Results for point defects in crystals that contain silver: maximum gap near the Fermi level and defect formation energy

For 7 point defects in crystals that contain silver, we calculated the maximum gap near the Fermi level and defect formation energy with PBEsol, using SIESTA. The results are collected in the table below.

| crystal | crystal structure | defect | max. gap near the Fermi level (eV) | defect formation energy (eV) |
|---|---|---|---|---|
| Al2CuAgSe4 | I-4 | Al vacancy (site 1 of 2), cell of 31 atoms | 1.240 | 3.39 |
| GaCd2AgSe4 | Pmn2_1 | Ag vacancy, cell of 31 atoms | 0.717 | 0.71 |
| Cs2YAgBr6 | Fm-3m | Br vacancy, cell of 29 atoms | 1.231 | 3.98 |
| AgSbS2 | C2/c | Sb vacancy, cell of 31 atoms | 0.841 | 1.73 |
| Li4AgF5 | C2/m | Li vacancy (5-fold site), cell of 29 atoms | 3.070 | 5.09 |
| TaAgO3 | R-3c | Ta vacancy, cell of 39 atoms | 1.386 | 13.67 |
| CrAgS2 | R3m | S vacancy (6-fold site), cell of 27 atoms | 0.548 | 2.21 |

On the whole, the maximum gap near the Fermi level rises with the defect formation energy. The Br vacancy in Cs2YAgBr6 and the Al vacancy in Al2CuAgSe4 run against this pattern. The Br vacancy in Cs2YAgBr6 has the higher defect formation energy (3.98 eV vs. 3.39 eV), and still its maximum gap near the Fermi level, 1.231 eV, is smaller than the 1.240 eV found for the Al vacancy in Al2CuAgSe4. Of all the entries, the Ta vacancy in TaAgO3 reaches the highest defect formation energy (13.67 eV), while the Ag vacancy in GaCd2AgSe4 has the lowest defect formation energy (0.71 eV).